This entry covers 17 crystals that contain nickel. Their volume per atom and density were calculated with LDA, using SIESTA. Mean atomic masses are taken from the formulas.

| crystal | structure | volume per atom (Å³) | density (g/cm³) | mean atomic mass (u) |
|---|---|---|---|---|
| NiF2 | rutile | 10.363 | 5.164 | 32.2 |
| NiAsO3 | R3m | 10.715 | 5.629 | 36.3 |
| MgZnNi2 | Heusler | 11.762 | 7.309 | 51.8 |
| Ni5Pd3Si8 | Cm | 12.625 | 6.884 | 52.3 |
| NiRuSi2 | Pmn2_1 | 12.432 | 7.210 | 54.0 |
| CoNi | P4/mmm | 10.026 | 9.741 | 58.8 |
| NiCu | P4/mmm | 10.385 | 9.773 | 61.1 |
| Ni2PdRuSi2Ge2 | Pm | 13.256 | 8.241 | 65.8 |
| Al3NiCuIr | Cmcm | 12.705 | 8.613 | 65.9 |
| Ni2PdIrSi4 | Pm | 12.857 | 8.530 | 66.0 |
| Zr2HfTi3Al2Ni | Amm2 | 17.169 | 6.633 | 68.6 |
| NiSe | NiAs type | 14.414 | 7.930 | 68.8 |
| SrNi2Ge2 | I4/mmm | 16.674 | 6.977 | 70.1 |
| Ni6MoSn | Pmm2 | 11.627 | 10.119 | 70.9 |
| Ni2RuGe6 | P-3m1 | 15.507 | 7.784 | 72.7 |
| ScNiBi | half-Heusler | 19.032 | 9.092 | 104.2 |
| NiW | Pmm2 | 12.788 | 15.746 | 121.3 |

Sorting by mean atomic mass roughly sorts by volume per atom in the same direction. The match is not exact. Compare Ni6MoSn with Ni2PdRuSi2Ge2. The mean atomic mass of Ni6MoSn is higher, at 70.9 u versus 65.8 u. Its volume per atom, at 11.627 Å³ versus 13.256 Å³, is smaller all the same. NiW too goes against the tendency when set beside Zr2HfTi3Al2Ni. It has the higher mean atomic mass of the two, 121.3 u compared with 68.6 u for Zr2HfTi3Al2Ni. Its volume per atom, 12.788 Å³, is smaller than the 17.169 Å³ found for Zr2HfTi3Al2Ni. A similar mean atomic mass does not mean a similar volume per atom. SrNi2Ge2 has 70.1 u and 16.674 Å³, while Ni6MoSn has 70.9 u and 11.627 Å³.